MACE was used to calculate distance to the site's neighbours and substitution energy at the MACE-MPA-0 level for 9 arsenic-doped crystals, and the table reports the values obtained.

```
crystal  crystal structure                             defect  mean distance to neighbours (Å)  substitution energy (eV)
SiO2                    P1         As-doped, cell of 24 atoms                           2.2926                       6.3
P                        –  As-doped, sheet, cell of 32 atoms                           2.3840                       0.1
FeSe2                 Pnnm         As-doped, cell of 24 atoms                           2.4093                       0.1
GaSe                     –  As-doped, sheet, cell of 36 atoms                           2.4137                       1.3
Si3Ge7                 R3m         As-doped, cell of 30 atoms                           2.4899                       0.0
Ge                    Ia-3         As-doped, cell of 32 atoms                           2.5517                      −0.2
PdPtSi2               P4mm         As-doped, cell of 32 atoms                           2.5863                       0.9
IrGe4               P3_121         As-doped, cell of 30 atoms                           2.6024                       0.0
Nb3Ge                Pm-3n         As-doped, cell of 32 atoms                           2.8866                      −0.3
```

Distance to the site's neighbours ranges from 2.2926 Å for As-doped SiO2 to 2.8866 Å for As-doped Nb3Ge. On the whole, substitution energy decreases as distance to the site's neighbours increases. Entries with a larger distance to the site's neighbours mostly show a lower substitution energy. Compare As-doped GaSe (distance to the site's neighbours 2.4137 Å, substitution energy 1.3 eV) with As-doped P (distance to the site's neighbours 2.3840 Å, substitution energy 0.1 eV). Here the crystal with the larger distance to the site's neighbours has the higher substitution energy. Mean distance to the site's neighbours: 2.6326 Å for the 4 crystals that contain germanium, 2.4172 Å for the remaining crystals. Conditions: neutral defects. Reference for exchanged atoms: the pure elements.